Results for molybdenum-doped crystals: distance to the site's neighbours, change in volume per atom and density of states near the Fermi level

I have now computed distance to the site's neighbours, change in volume per atom and density of states near the Fermi level for 6 molybdenum-doped crystals with HSE06, running the unnamed code, and the results are collected in the following table.

| crystal | crystal structure | defect | mean distance to neighbours (Å) | change in volume (%) | DOS within 0.4 eV of the Fermi level (states/eV per atom) |
|---|---|---|---|---|---|
| Ta2Nb4C3 | Cm | Mo-doped, cell of 27 atoms | 2.146 | -0.8 | 0.3 |
| NbN | WC type | Mo-doped, cell of 36 atoms | 2.195 | -0.5 | 0.1 |
| ZrHfN2 | P-6m2 | Mo-doped, cell of 36 atoms | 2.240 | -1.1 | 0.2 |
| AlNi | CsCl type | Mo-doped, cell of 32 atoms | 2.555 | 2.2 | 0.3 |
| Ir | fcc | Mo-doped, cell of 27 atoms | 2.670 | 0.2 | 0.6 |
| Pt | fcc | Mo-doped, cell of 27 atoms | 2.730 | -0.1 | 1.1 |

The density of states near the Fermi level ranges from 0.1 states/eV per atom for Mo-doped NbN to 1.1 states/eV per atom for Mo-doped Pt. As far as I can see, the distance to the site's neighbours tends to follow the density of states near the Fermi level: where the density of states near the Fermi level is higher, the distance to the site's neighbours is usually larger too. I note an exception in Mo-doped Ta2Nb4C3 compared with Mo-doped ZrHfN2: its density of states near the Fermi level is higher (0.3 states/eV per atom versus 0.2 states/eV per atom), while its distance to the site's neighbours is smaller (2.146 Å versus 2.240 Å).